Fermi velocity and density of states near the Fermi level of crystals of space group I4mm

For 8 crystals of space group I4mm, we worked out the Fermi velocity and density of states near the Fermi level. The method was PBE, and the program was Elk 10.4.9. The table shows the values. The structures used here come from an earlier relaxation with PBEsol.

| crystal | mean Fermi velocity (×10⁵ m/s) | DOS within 0.2 eV of the Fermi level (states/eV per atom) |
|---|---|---|
| CuSnO2 | 3.101 | 0.547 |
| AlCoAg | 4.314 | 0.474 |
| AlNiCu | 6.598 | 0.446 |
| AlNiPt | 5.226 | 0.435 |
| GaAuSn | 10.642 | 0.431 |
| GaCuSn | 11.372 | 0.394 |
| AlNiAg | 7.269 | 0.388 |
| AlCuPt | 8.444 | 0.360 |

In the table, the density of states near the Fermi level ranges from 0.360 states/eV per atom for AlCuPt to 0.547 states/eV per atom for CuSnO2. So CuSnO2 has the highest density of states near the Fermi level and AlCuPt the lowest density of states near the Fermi level. There is a trend in the table. Crystals with a higher Fermi velocity tend to have a lower density of states near the Fermi level. GaAuSn does not fit the trend when compared with AlNiAg. It has the higher Fermi velocity of the two (10.642 ×10⁵ m/s and 7.269 ×10⁵ m/s). However, its density of states near the Fermi level is higher (0.431 states/eV per atom and 0.388 states/eV per atom). GaCuSn and AlCuPt do not follow the trend either. The density of states near the Fermi level of GaCuSn (0.394 states/eV per atom) is higher than the density of states near the Fermi level of AlCuPt (0.360 states/eV per atom). This is even though the Fermi velocity of GaCuSn (11.372 ×10⁵ m/s) is higher than that of AlCuPt (8.444 ×10⁵ m/s).